All values below are calculated results, not measurements: band gap, volume per atom and formation energy of 10 crystals that contain caesium, obtained with WC using GPAW 26.7.0.

| crystal | band gap (eV) | volume per atom (Å³) | formation energy (eV/atom) |
|---|---|---|---|
| CsCdSb (P4/nmm) | 0.000 | 35.36 | −0.41 |
| CsBi2 (cubic Laves) | 0.000 | 37.37 | −0.33 |
| CsAlO2 (Fd-3m) | 4.325 | 16.87 | −2.56 |
| CsZn4AsN2 (P4/mmm) | 0.000 | 17.07 | 0.05 |
| CsCd4AsN2 (P4/mmm) | 0.000 | 21.79 | 0.32 |
| Cs2TaNbO6 (P4/mmm) | 1.354 | 13.77 | −2.43 |
| CsAlS2 (Fd-3m) | 1.833 | 32.50 | −1.09 |
| CsAlSe2 (Fd-3m) | 0.517 | 38.35 | −0.83 |
| CsNbO3 (P4mm) | 1.635 | 17.57 | −2.54 |
| CsAu3S2 (P-3m1) | 1.771 | 28.70 | −0.44 |

With formation energy at −2.56 eV/atom and −2.54 eV/atom, CsAlO2 and CsNbO3 are almost equal there, yet their band gap differs: 4.325 eV against 1.635 eV. Formation energy and band gap run against each other here: a higher formation energy mostly comes with a smaller band gap. CsAlS2 goes against this: its formation energy is higher than that of CsNbO3 (−1.09 eV/atom against −2.54 eV/atom), yet its band gap is larger (1.833 eV against 1.635 eV). For the 3 entries that contain oxygen, the average band gap comes to 2.438 eV, and for the remainder to 0.589 eV. Caveat: the calculations say nothing about synthesis. Some of these crystals exist only on paper.